## Ionisation energy, electron affinity and band gap of films that contain silicon

The table lists the ionisation energy, electron affinity and band gap of 6 films that contain silicon, all calculated with HISS in the unnamed plane-wave code. Before these calculations, the structures were relaxed with HSE06, which is not the method used for the values themselves.

```
crystal         crystal structure    film  ionisation energy (eV)  electron affinity (eV)  band gap (eV)
MgSiO3(110)                  Cmcm   5.2 Å                   8.585                    2.15           6.44
ZnSiO3(11-20)                 R-3   4.8 Å                   8.642                    3.08           5.57
CdSiN2(010)                Pna2_1  10.0 Å                   6.597                    3.32           3.28
Cu2SiS3(110)               Cmc2_1  10.9 Å                   6.444                    3.46           2.98
Ag2SiSe3(100)              Cmc2_1  18.0 Å                   6.262                    3.88           2.39
Cd2SiSnP4(100)                I-4   8.6 Å                   5.584                    3.92           1.66
```

On the whole, the ionisation energy is lower where the electron affinity is larger, although the rule is not strict. Not every pair fits, however. Compared with MgSiO3(110), ZnSiO3(11-20) has the larger electron affinity, 3.08 eV against 2.15 eV, and still its ionisation energy of 8.642 eV is higher than the 8.585 eV of MgSiO3(110). Among these crystals, Cd2SiSnP4(100) has the lowest ionisation energy, 5.584 eV, and ZnSiO3(11-20) the highest, 8.642 eV.